Calculated effective electron mass, minimum direct gap and effective hole mass of crystals of three elements

Here are the effective electron mass, minimum direct gap and effective hole mass I calculated for 6 crystals of three elements, using LDA+U as implemented in SIESTA. I should add that the structures used here had already been relaxed with PBEsol. I included the mean atomic mass, though it comes from the formula alone and not from the calculations.

\begin{tabular}{lrrrr}
\hline
crystal & electron mass (mₑ) & minimum direct gap (eV) & mean atomic mass (u) & hole mass (mₑ) \\
\hline
ZrTiO4 (I4\_1md) & 1.049 & 2.8 & 34 & 2.1 \\
CdSO4 (Cmcm) & 0.425 & 3.2 & 35 & 1.5 \\
NiCO3 (R-3c) & 3.089 & 3.7 & 24 & 2.6 \\
HfGeO4 (Pmn2\_1) & 0.359 & 1.9 & 53 & 1.7 \\
MnCO3 (R-3c) & 1.375 & 4.0 & 23 & 2.1 \\
MgHfO3 (Cmce) & 0.564 & 3.4 & 50 & 1.4 \\
\hline
\end{tabular}

The effective hole mass and the effective electron mass broadly go together here, so that a larger effective hole mass usually comes with a larger effective electron mass. An example that does not follow the pattern is HfGeO4, whose effective hole mass of 1.7 mₑ exceeds the 1.4 mₑ of MgHfO3, while the effective electron mass of HfGeO4 (0.359 mₑ) is smaller than that of MgHfO3 (0.564 mₑ).